**Point defects in crystals that contain gold compared by density of states near the Fermi level, change in volume per atom and distance to the site's neighbours**

For 11 point defects in crystals that contain gold, the density of states near the Fermi level, change in volume per atom and distance to the site's neighbours below were calculated with HSE06 in the unnamed plane-wave code.

```
crystal,crystal structure,defect,DOS within 0.4 eV of the Fermi level (states/eV per atom),change in volume (%),mean distance to neighbours (Å)
Au5Sn,R32,25% Rh,0.30,-2.1,2.8863
AuSnSb,P2_13,"Ge-doped, cell of 24 atoms",0.33,-1.1,2.6655
Nb3Au2,I4/mmm,"Cu-doped, cell of 25 atoms",0.49,-1.0,2.9876
AgAu3,I4/mmm,"Li-doped, cell of 32 atoms",0.24,-0.6,2.8833
Sr2AlGa3Au4,C222,"Pd-doped, cell of 30 atoms",0.39,-0.5,2.5434
SrGa2Au2,Cmme,"Ge-doped, cell of 30 atoms",0.35,-0.1,2.6304
NbAu2,P6/mmm,"Ta-doped, cell of 27 atoms",0.25,0.0,2.9765
In2Au,antifluorite,"Hg-doped, cell of 24 atoms",0.29,0.3,2.9006
Cu3Au,Cu3Au type,"In-doped, cell of 32 atoms",0.24,0.8,2.7031
Zn5Au,P-62m,6.67% Al,0.18,1.6,2.7959
V2AuPdS4,P-3m1,"Ta-doped, cell of 32 atoms",0.24,1.9,2.4018
```

The largest change in volume per atom belongs to Ta-doped V2AuPdS4, at 1.9 %, and the smallest change in volume per atom to Au5Sn with 25% Rh, at -2.1 %. As a tendency, the change in volume per atom is smaller where the density of states near the Fermi level is higher. The tendency does not hold for Pd-doped Sr2AlGa3Au4 against Au5Sn with 25% Rh. With a density of states near the Fermi level of 0.39 states/eV per atom against 0.30 states/eV per atom, Pd-doped Sr2AlGa3Au4 still has a change in volume per atom of -0.5 %, which is larger than the -2.1 % of Au5Sn with 25% Rh.